Using GPAW with r2SCAN, I calculated the minimum direct gap and surface energy of 12 films with (110) faces that contain nitrogen, and these are the values.

| crystal | crystal structure | film | minimum direct gap (eV) | surface energy (J/m²) |
|---|---|---|---|---|
| H4BrN(110) | P-43m | 5.6 Å | 4.454 | 0.20 |
| InN(110) | zinc blende | 14.1 Å | 0.429 | 1.53 |
| CuPN2(110) | I-42d | 9.3 Å | 1.888 | 1.60 |
| Ge2N2O(110) | Cmc2_1 | 9.8 Å | 2.702 | 1.51 |
| CuSi2N3(110) | Cmc2_1 | 9.5 Å | 2.377 | 1.66 |
| Al2InN3(110) | Cmc2_1 | 4.9 Å | 1.325 | 2.12 |
| NaNO2(110) | Imm2 | 6.1 Å | 3.135 | 0.16 |
| BN(110) | zinc blende | 7.7 Å | 3.726 | 2.97 |
| AlN(110) | zinc blende | 20.1 Å | 3.477 | 2.52 |
| NbN(110) | I4_1md | 5.1 Å | 0.394 | 2.95 |
| ScInN2(110) | P4/mmm | 9.1 Å | 0.923 | 1.11 |
| Si2N2O(110) | Cmc2_1 | 14.2 Å | 4.549 | 2.02 |

BN(110) has the highest surface energy in the table (2.97 J/m²), and NaNO2(110) has the lowest surface energy (0.16 J/m²). There is no clear pattern connecting the minimum direct gap with the surface energy in these data. The surface energy hardly separates BN(110) (2.97 J/m²) from NbN(110) (2.95 J/m²), but the minimum direct gap does, at 3.726 eV and 0.394 eV.